### Mean nearest-neighbour distance, minimum optical phonon frequency and bulk modulus of crystals that contain indium

For 10 crystals that contain indium, we compute the mean nearest-neighbour distance, minimum optical phonon frequency and bulk modulus with PET-MAD-S 1.6, using UPET 0.3.1, and collect the results in the table below.

```
crystal,mean nearest-neighbour distance (Å),min. optical phonon at Γ (cm⁻¹),bulk modulus (GPa)
AlGaIn4Sb6 (P3m1),2.7437,23.07,44.9
AlIn2SbAs2 (P3m1),2.5817,36.09,54.2
In4Sb3P (Cm),2.6942,38.15,47.1
Al3Ga2InSb6 (Cm),2.6755,40.09,48.4
ScInTe2 (R-3m),3.0488,53.70,35.0
In5Sb2AsN2 (C2),2.3617,54.19,69.5
In3AsP2 (Imm2),2.5691,60.31,61.6
Lu3InN4 (C2/m),2.3420,103.02,166.3
ScAl2InN4 (R3m),2.1337,132.89,229.3
Sc4InN5 (C2/m),2.2256,140.85,189.4
```

- The highest bulk modulus we find is that of ScAl2InN4, 229.3 GPa, and the lowest bulk modulus is that of ScInTe2, 35.0 GPa.
- The ranking by bulk modulus is the ranking by mean nearest-neighbour distance turned upside down, with no crystal out of place.
- The 4 crystals that contain nitrogen have a mean bulk modulus of 163.6 GPa, while the others average 48.5 GPa.
- The mean nearest-neighbour distance is almost the same for In5Sb2AsN2 (2.3617 Å) and Lu3InN4 (2.3420 Å). Their bulk moduli, 69.5 GPa and 166.3 GPa, are clearly different.